The calculations used r2SCAN in VASP and cover 10 arsenic-doped crystals. For each, the table gives the distance to the site's neighbours and substitution energy.

```
crystal,crystal structure,defect,mean distance to neighbours (Å),substitution energy (eV)
SrSe,rock salt,"As-doped, cell of 32 atoms",3.16,3.3
Ag3SBr,R3,"As-doped, cell of 35 atoms",2.58,1.6
Cd2HgTe2S,P3m1,"As-doped, cell of 24 atoms",2.57,0.9
ZnSnP2,I-42d,"As-doped, cell of 32 atoms",2.53,3.3
SiGe5,P3m1,"As-doped, cell of 36 atoms",2.52,0.5
SiGe3,P-6m2,"As-doped, cell of 32 atoms",2.48,0.4
PtP2,Pa-3,"As-doped, cell of 48 atoms",2.41,0.5
MoN,P6_3mc,"As-doped, cell of 48 atoms",2.25,4.6
SiC,wurtzite,"As-doped, cell of 48 atoms",2.22,4.9
Si3C,P3m1,"As-doped, cell of 36 atoms",2.03,0.9
```

In this table, the distance to the site's neighbours and the substitution energy show no clear relation.